### Volume per atom and band gap for crystals of space group R3

We calculated the volume per atom and band gap of 11 crystals of space group R3 with PBE+D3(BJ), using VASP. The values are collected below.

| crystal | volume per atom (Å³) | band gap (eV) |
|---|---|---|
| Pt3TeSe5 | 20.55 | 0.0 |
| ZrHfTiTe6 | 27.40 | 0.0 |
| InBAs2 | 21.97 | 0.0 |
| ZrHfTiS6 | 20.47 | 0.3 |
| Sn3Se5S | 25.08 | 0.5 |
| TiPbI6 | 38.31 | 0.8 |
| PbSb2O6 | 14.68 | 1.0 |
| ZnCdP2O6 | 14.96 | 1.5 |
| BSbN2 | 15.40 | 2.4 |
| YBiI6 | 41.76 | 2.8 |
| HfCdCl6 | 26.78 | 3.7 |

At the two ends of the volume per atom range are YBiI6, with 41.76 Å³, and PbSb2O6, with 14.68 Å³. The band gap varies without a clear pattern when the crystals are ordered by volume per atom.